For 10 crystals of space group R-3m we compute the volume per atom and density with PET-OMat-S, using UPET, and collect the results in the table below. The mean atomic mass does not come from the calculations. It follows directly from the formula.

```
crystal   mean atomic mass (u)  volume per atom (Å³)  density (g/cm³)
Pd2Pt3                   159.6                15.427            17.18
Ta2Ag3W3                 154.6                17.026            15.08
AgW                      145.9                16.687            14.51
NaInTe2                   98.3                31.264             5.22
Ge3Sn2                    91.1                28.832             5.24
Zr3Hf2C5                  69.1                12.841             8.93
GaN                       41.9                12.340             5.63
FeNiO2                    36.6                10.007             6.08
Al8BC5                    20.5                11.982             2.84
NaAsH6                    13.0                 9.701             2.22
```

- As a rule, though not without exception, the crystals with the larger volume per atom also show the higher mean atomic mass.
- One exception concerns NaInTe2 and Pd2Pt3: NaInTe2 has the larger volume per atom, 31.264 Å³ compared with 15.427 Å³, but its mean atomic mass, 98.3 u, is lower than the 159.6 u of Pd2Pt3.
- NaInTe2 shows the largest volume per atom in the table (31.264 Å³), while NaAsH6 shows the smallest (9.701 Å³).